## Surface energy and mean nearest-neighbour distance of films that contain iron

All values in this table were calculated with MACE-MPA-0, using MACE 0.3.16. It covers the surface energy and mean nearest-neighbour distance of 9 films that contain iron.

| crystal | crystal structure | film | surface energy (J/m²) | mean nearest-neighbour distance (Å) |
|---|---|---|---|---|
| BaFe2As2(101) | I4/mmm | 7.5 Å | 0.9 | 2.54 |
| SrFePdGe2(100) | I-4m2 | 4.2 Å | 1.0 | 2.58 |
| NbZn2Fe(110) | P4/mmm | 3.9 Å | 1.5 | 2.54 |
| Fe3Ge(111) | Cu3Au type | 6.3 Å | 1.6 | 2.54 |
| FeCoNi2(110) | Pmmm | 4.0 Å | 1.9 | 2.43 |
| AlFe3(111) | Cu3Au type | 8.3 Å | 2.0 | 2.50 |
| FeCo2Si(110) | Heusler | 6.0 Å | 2.0 | 2.39 |
| MnFeNiPt(11-20) | R3m | 8.0 Å | 2.1 | 2.49 |
| Fe2Ni(0001) | P-3m1 | 9.8 Å | 2.6 | 2.38 |

The highest surface energy in the table belonged to Fe2Ni(0001), at 2.6 J/m², and the lowest to BaFe2As2(101), at 0.9 J/m². In most cases, the crystals with the larger mean nearest-neighbour distance showed the lower surface energy.

Against the tendency, AlFe3(111) shows a larger mean nearest-neighbour distance than FeCoNi2(110) (2.50 Å vs. 2.43 Å), while its surface energy is higher (2.0 J/m² vs. 1.9 J/m²). Of the entries, 3 contain nickel. Their mean surface energy was 2.2 J/m², against 1.5 J/m² for the others.